### Band gaps of crystals of space group P3m1

Calculated values of band gaps for 11 crystals of space group P3m1 follow. Method: PBEsol, program: Elk 10.4.9. Structures were relaxed beforehand with PBE. Unlike the other columns, mean atomic mass follows directly from the formula.

```
crystal     band gap (eV)  mean atomic mass (u)
GaAlN2              2.643                 31.18
MgCdSeS             1.501                 61.94
MgZnSe2             1.444                 61.91
AlGaInP3            0.905                 50.74
Zn3CdSe2S2          0.601                 66.33
Cd2SeS              0.567                 83.96
AlGaInSb3           0.000                 96.13
WMoN2               0.000                 76.95
In3SbAsP            0.000                 95.35
AlIn2Sb2As          0.000                 95.84
Si3Sn               0.000                 50.74
```

3 entries contain antimony. Their band gap averages 0.000 eV, compared with 0.958 eV for the others. Where the mean atomic mass is higher, the band gap is usually smaller.

Compare Zn3CdSe2S2 with Si3Sn: mean atomic mass 66.33 u and 50.74 u, band gap 0.601 eV and 0.000 eV. Here the higher mean atomic mass comes with the larger band gap. Another case is MgCdSeS against AlGaInP3. The mean atomic mass is 61.94 u for MgCdSeS and 50.74 u for AlGaInP3, so MgCdSeS has the higher mean atomic mass. Its band gap, however, is larger, at 1.501 eV compared with 0.905 eV for AlGaInP3.